Results for crystals of space group Pm that contain phosphorus: band gaps

For 8 crystals of space group Pm that contain phosphorus, the table gives the band gaps as calculated with PBEsol. The calculations were run in Quantum ESPRESSO. The mean atomic mass follows from the formula of each crystal, so it is known before any calculation is run.

| crystal | band gap (eV) | mean atomic mass (u) |
|---|---|---|
| In2AsP | 0.0 | 83.9 |
| Ga3SbAs3P | 0.0 | 73.3 |
| In6SbAsP4 | 0.0 | 84.1 |
| Ga4SbAsP2 | 0.2 | 67.2 |
| Al3GaPN3 | 0.3 | 28.0 |
| Ga6SbAsP4 | 0.4 | 61.6 |
| Al6SbAsP4 | 0.5 | 40.2 |
| Al6AsP5 | 1.3 | 32.6 |

In the series Al6SbAsP4 0.5 eV, Ga6SbAsP4 0.4 eV, In6SbAsP4 0.0 eV, only one element changes, moving down a group of the periodic table, and the band gap falls at each step. Across most of the table, the crystals with a larger band gap are the ones with a lower mean atomic mass.

This does not hold for Al6SbAsP4 and Al3GaPN3. Although Al6SbAsP4 has the larger band gap of the two (0.5 eV against 0.3 eV), its mean atomic mass is higher, at 40.2 u against 28.0 u. The 3 crystals that contain aluminium have a mean band gap of 0.7 eV, against 0.1 eV for the rest.